This page gives calculated ionisation energy, surface energy and band gap for 7 films that contain gallium. The calculations were done in VASP at the PBEsol level.

| crystal | crystal structure | film | ionisation energy (eV) | surface energy (J/m²) | band gap (eV) |
|---|---|---|---|---|---|
| LiGaS2(10-10) | P-3m1 | 15.3 Å | 6.266 | 0.51 | 1.32 |
| GaInS3(11-20) | R3c | 6.4 Å | 6.165 | 0.40 | 1.11 |
| Al2GaAs3(100) | I-4m2 | 4.0 Å | 5.521 | 0.64 | 1.73 |
| Zn2GaPN4(100) | I-4 | 4.5 Å | 5.504 | 2.38 | 0.73 |
| Ga3As2P(100) | Imm2 | 5.9 Å | 5.115 | 0.79 | 0.18 |
| Ga3In2Sb5(11-20) | R3m | 4.4 Å | 4.846 | 0.41 | 0.99 |
| Ga4Sb3As(010) | Cm | 8.5 Å | 4.639 | 0.55 | 0.63 |

There is a rough trend that the band gap is larger where the ionisation energy is higher. The trend breaks for LiGaS2(10-10) and Al2GaAs3(100). LiGaS2(10-10) has an ionisation energy of 6.266 eV and Al2GaAs3(100) one of 5.521 eV, yet the band gap is 1.32 eV for LiGaS2(10-10) and 1.73 eV for Al2GaAs3(100), so smaller for LiGaS2(10-10).